Elastic constant C44, volume per atom and elastic constant C11 for a set of crystals of the Cu3Au type

Here you find 6 crystals of the Cu3Au type with their elastic constant C44, volume per atom and elastic constant C11, all calculated with PET-MAD-S 1.6 using UPET.

| crystal | C44 (GPa) | volume per atom (Å³) | C11 (GPa) |
|---|---|---|---|
| AuSn3 | 17.8 | 23.92 | 64 |
| Ag3Sn | 20.8 | 18.99 | 87 |
| LaSn3 | 24.9 | 27.17 | 69 |
| ZrIn3 | 28.0 | 22.39 | 71 |
| ZrHg3 | 28.3 | 21.58 | 76 |
| AgPt3 | 60.0 | 15.67 | 239 |

In most cases, the crystals whose elastic constant C11 is higher are those whose volume per atom is smaller. There are exceptions, such as LaSn3 and AuSn3: LaSn3 has the higher elastic constant C11 (69 GPa against 64 GPa), yet its volume per atom is larger (27.17 Å³ against 23.92 Å³). A mean volume per atom of 23.36 Å³ holds for the 3 crystals that contain tin, and one of 19.88 Å³ for all others. The largest volume per atom in the table belongs to LaSn3 (27.17 Å³), the smallest to AgPt3 (15.67 Å³).